Comparing films that contain magnesium by minimum direct gap, ionisation energy and electron affinity

None of the numbers below were measured. The minimum direct gap, ionisation energy and electron affinity of these 6 films that contain magnesium were calculated with r2SCAN+D3(BJ) in VASP 6.6.1. For the geometry, an earlier relaxation with r2SCAN was used.

| crystal | crystal structure | film | minimum direct gap (eV) | ionisation energy (eV) | electron affinity (eV) |
|---|---|---|---|---|---|
| Mg2Si(110) | antifluorite | 4.5 Å | 0.8 | 3.88 | 3.035 |
| MgS(10-10) | P6_3mc | 10.4 Å | 0.9 | 4.46 | 3.581 |
| MgGeN2(11-20) | R3m | 8.0 Å | 1.0 | 5.12 | 4.073 |
| MgHgSe2(11-20) | R3m | 4.3 Å | 2.3 | 6.13 | 3.810 |
| Mg3HgSe2S2(11-20) | P3m1 | 4.1 Å | 3.0 | 6.31 | 3.344 |
| MgF2(001) | rutile | 7.5 Å | 6.9 | 8.16 | 1.267 |

Every crystal holds the same place whether the table is sorted by ionisation energy or by minimum direct gap. No crystal in the table exceeds the minimum direct gap of MgF2(001), at 6.9 eV, and none falls below that of Mg2Si(110), at 0.8 eV.